### Formation energy and volume per atom of crystals of three elements

This table contains 9 crystals of three elements with their formation energy and volume per atom, calculated with WC in SIESTA. Mean atomic mass is derived from the formula, not from the calculations.

| crystal | structure | formation energy (eV/atom) | volume per atom (Å³) | mean atomic mass (u) |
|---|---|---|---|---|
| Ti3N2O3 | Cmc2_1 | −2.6260 | 11.43 | 27.5 |
| Na4MgCu | I422 | 0.1865 | 27.53 | 30.0 |
| Mg3Sb2P4 | P-43m | −0.0555 | 25.74 | 48.9 |
| Li2MgPb | P6_3/mmc | −0.2461 | 22.86 | 61.3 |
| SrHfO3 | P4/mbm | −3.5701 | 13.58 | 62.8 |
| Ni3Cu3Sn2 | Pm | −0.0700 | 13.26 | 75.5 |
| NaAuSe | P4/nmm | −0.4618 | 21.07 | 99.6 |
| CdNiSb4 | P2_1/c | 0.0396 | 23.74 | 109.7 |
| TaReB | Fmmm | −0.4530 | 12.37 | 126.0 |

A larger volume per atom mostly goes with a higher formation energy. The tendency does not hold for SrHfO3 compared with TaReB. Although SrHfO3 has the larger volume per atom (13.58 Å³, against 12.37 Å³ for TaReB), its formation energy of −3.5701 eV/atom is lower than the −0.4530 eV/atom of TaReB.

Of all entries, Na4MgCu has the highest formation energy, at 0.1865 eV/atom, and SrHfO3 the lowest, at −3.5701 eV/atom. Mean formation energy: −0.0384 eV/atom for the 3 crystals that contain magnesium, −1.1902 eV/atom for the rest.